The refractive index at 589 nm and energy of the first bright exciton of crystals of three elements

The calculations cover 13 crystals of three elements. They were run with G0W0+BSE in VASP. The table collects the resulting refractive index at 589 nm and energy of the first bright exciton. Structure relaxation was done separately, with HSE06. The mean atomic mass is not a calculated result. It follows directly from the formula.

\begin{tabular}{lrrrr}
\hline
crystal & structure & refractive index at 589 nm & mean atomic mass (u) & first bright exciton (eV) \\
\hline
PbTiO3 & P4mm & 2.37 & 60.61 & 4.7 \\
Si5SnN8 & Pm & 2.15 & 26.51 & 4.7 \\
Li3NbO4 & I-43m & 1.96 & 22.22 & 5.3 \\
NbTlF8 & Amm2 & 1.73 & 44.93 & 3.5 \\
TaTlF8 & Amm2 & 1.72 & 53.73 & 3.4 \\
GeCO4 & I-4 & 1.71 & 24.77 & 7.5 \\
GeSnO4 & I-4 & 1.67 & 42.56 & 5.2 \\
TiGeO4 & I-4 & 1.65 & 30.75 & 5.9 \\
CsCdF3 & cubic perovskite & 1.60 & 60.46 & 6.4 \\
SiGeO4 & I-4 & 1.55 & 27.45 & 6.3 \\
RbCdF3 & cubic perovskite & 1.52 & 50.97 & 6.6 \\
KCdF3 & cubic perovskite & 1.48 & 41.70 & 6.6 \\
NaCdF3 & cubic perovskite & 1.45 & 38.48 & 6.2 \\
\hline
\end{tabular}

The highest refractive index at 589 nm in the table is that of PbTiO3. The lowest is that of NaCdF3. A higher energy of the first bright exciton usually means a lower refractive index at 589 nm in this table. The link is a tendency, not an exact one. An exception appears with GeCO4 and NaCdF3. Of the two, GeCO4 has the higher energy of the first bright exciton: 7.5 eV versus 6.2 eV. Its refractive index at 589 nm, however, is higher: 1.71 versus 1.45. The series NaCdF3 1.45, KCdF3 1.48, RbCdF3 1.52, CsCdF3 1.60 replaces one element by the next one down its group. The refractive index at 589 nm goes up every time.